# Minimum direct gap and formation energy across crystals of space group Cmmm that contain oxygen

Each row is one of 14 crystals of space group Cmmm that contain oxygen. The columns give minimum direct gap and formation energy. Every value was calculated with r2SCAN, using the unnamed code.

| crystal | minimum direct gap (eV) | formation energy (eV/atom) |
|---|---|---|
| ZrGeO4 | 2.0 | −2.6572 |
| TaNbO5 | 1.8 | −2.8170 |
| ZrSn2Pb3O9 | 3.1 | −1.9320 |
| Ba2SrTi3O9 | 2.3 | −3.4190 |
| NbBiO4 | 1.7 | −2.1233 |
| BaZn3O4 | 0.7 | −1.6957 |
| Mg3ZnO4 | 4.2 | −2.6137 |
| Ba2SrHf3O9 | 4.4 | −3.6404 |
| Ba4MgZr5O15 | 3.8 | −3.4216 |
| ZrHfO4 | 4.2 | −3.7223 |
| Nb2O5 | 2.7 | −2.8610 |
| TiGeO4 | 1.7 | −2.5598 |
| BaSrZr2O6 | 4.0 | −3.5766 |
| Ba2CaTi3O9 | 2.3 | −3.3897 |

The trend is negative. A higher formation energy usually comes with a smaller minimum direct gap. ZrSn2Pb3O9 and TaNbO5 form an exception. ZrSn2Pb3O9 has a higher formation energy (−1.9320 eV/atom against −2.8170 eV/atom). Its minimum direct gap is larger all the same (3.1 eV against 1.8 eV). Mean formation energy: −3.5453 eV/atom for the 3 crystals that contain strontium, −2.7085 eV/atom for all others. Ba4MgZr5O15 and Ba2CaTi3O9 match closely in formation energy (−3.4216 eV/atom, −3.3897 eV/atom). They part clearly in minimum direct gap (3.8 eV, 2.3 eV).